Calculated net spin moments per atom: crystals that contain oxygen

The table lists net spin moments per atom for 19 crystals that contain oxygen, calculated with PBE+U in GPAW. Geometry relaxation was done separately, with PBE. Mean atomic masses are taken from the formulas, not from the calculations.

```
crystal,net moment per atom (μB),mean atomic mass (u)
MnO (wurtzite),2.50,35.5
YMn2O4 (R-3m),1.29,37.5
YMn2O4 (C2/c),1.29,37.5
YMn2O4 (I4_1/a),1.00,37.5
Li3NbFe3O8 (R-3m),0.93,27.3
LiMnPO4 (I-4),0.71,22.4
LiMnPO4 (Pnma),0.71,22.4
CuO2 (Fd-3m),0.34,31.8
TiMnHg2O6 (P4/mmm),0.32,60.0
TiMnCd2O6 (P4/mmm),0.32,42.4
TiMnZn2O6 (P4/mmm),0.32,33.0
Mg2TiMnO6 (P4/mmm),0.31,24.7
MgCuO2 (Pm),0.25,30.0
TiVO4 (P-42_1m),0.17,27.1
Be3CuO4 (Amm2),0.12,19.3
Li2CuW2O8 (P-1),0.08,44.1
Sr2MnO4 (I4/mmm),0.00,42.0
ZrFe2PbO6 (R3),0.00,50.6
HfFe2PbO6 (R3),0.00,59.3
```

The mean net spin moment per atom is 1.19 μB among the 3 crystals that contain yttrium and 0.44 μB among the others. Sorting by mean atomic mass gives no clear pattern in net spin moment per atom.